### Niobium vacancies: maximum shift of a host atom, density of states near the Fermi level and outward shift of the neighbours

I calculated the maximum shift of a host atom, density of states near the Fermi level and outward shift of the neighbours of 10 niobium vacancies with r2SCAN, using VASP, and the values are collected in the table below.

```
crystal    crystal structure                                      defect  max. shift of a host atom (Å)  DOS within 0.4 eV of the Fermi level (states/eV per atom)  mean outward shift of neighbours (Å)
NbGe3                  Pm-3n                Nb vacancy, cell of 31 atoms                          0.078                                                      0.786                                   0.0
NbMo                    Cmm2  Nb vacancy (site 3 of 3), cell of 23 atoms                          0.065                                                      0.783                                   0.0
TaNbW2                  Pmmm                Nb vacancy, cell of 31 atoms                          0.102                                                      0.706                                  −0.1
Ti4Nb3Al9             P4/mmm  Nb vacancy (site 2 of 2), cell of 31 atoms                          0.073                                                      0.606                                   0.0
TaNbN2                 P-3m1                Nb vacancy, cell of 35 atoms                          0.155                                                      0.320                                   0.1
ZrTiNbN3                I4mm                Nb vacancy, cell of 29 atoms                          0.149                                                      0.306                                   0.1
NbSiC2                P6_3mc                Nb vacancy, cell of 31 atoms                          0.329                                                      0.294                                   0.1
Ta3NbC4                P-6m2                Nb vacancy, cell of 31 atoms                          0.097                                                      0.287                                   0.0
TaNb3N4                P-6m2  Nb vacancy (site 2 of 2), cell of 31 atoms                          0.067                                                      0.266                                   0.0
ZrNbC2                  R-3m                Nb vacancy, cell of 27 atoms                          0.127                                                      0.240                                   0.1
```

The Nb vacancy in NbSiC2 comes out on top in maximum shift of a host atom at 0.329 Å, while the Nb vacancy in NbMo sits at the bottom with 0.065 Å. There is a loose tendency for crystals with a larger maximum shift of a host atom to have a larger outward shift of the neighbours too. Compare the Nb vacancy in TaNbW2 with the Nb vacancy in NbMo. The maximum shift of a host atom of the Nb vacancy in TaNbW2 is 0.102 Å, that of the Nb vacancy in NbMo 0.065 Å, but the outward shift of the neighbours of the Nb vacancy in TaNbW2, −0.1 Å, is smaller than that of the Nb vacancy in NbMo, 0.0 Å. The 3 crystals that contain carbon have a mean maximum shift of a host atom of 0.184 Å. For the others it is 0.098 Å.